**Results for crystals that contain oxygen: band gaps**

The following table holds calculated values of the band gaps for 14 crystals that contain oxygen. The calculations were done with PBEsol0 in VASP. The calculations were done on structures that had previously been relaxed with PBE. The mean atomic mass is listed for reference. It follows from the formula and is not a result of the calculations.

| crystal | structure | band gap (eV) | mean atomic mass (u) |
|---|---|---|---|
| Hf4As2BrClO4 | P1 | 2.5 | 86.9 |
| Li4SnO4 | I4/m | 3.5 | 23.4 |
| SrTiO3 | cubic perovskite | 3.9 | 36.7 |
| Li8WSnO8 | P-1 | 4.1 | 27.0 |
| YMg2VO6 | Cc | 4.3 | 28.4 |
| SrMgTi2O6 | I4mm | 5.0 | 30.4 |
| Li2HfWO6 | R3 | 5.0 | 47.2 |
| Ta3SbO10 | Amm2 | 5.2 | 58.9 |
| ZrO2 | fluorite | 5.7 | 41.1 |
| Ti2SnO6 | C222 | 5.8 | 34.5 |
| La3YO6 | R-3 | 6.0 | 60.2 |
| ScTaO4 | P2/c | 6.3 | 48.3 |
| Mg2SiGeO6 | R3 | 7.0 | 24.5 |
| Li8SiGeO8 | Amm2 | 7.0 | 15.8 |

No clear tendency is found when the mean atomic mass is compared with the band gap in this set.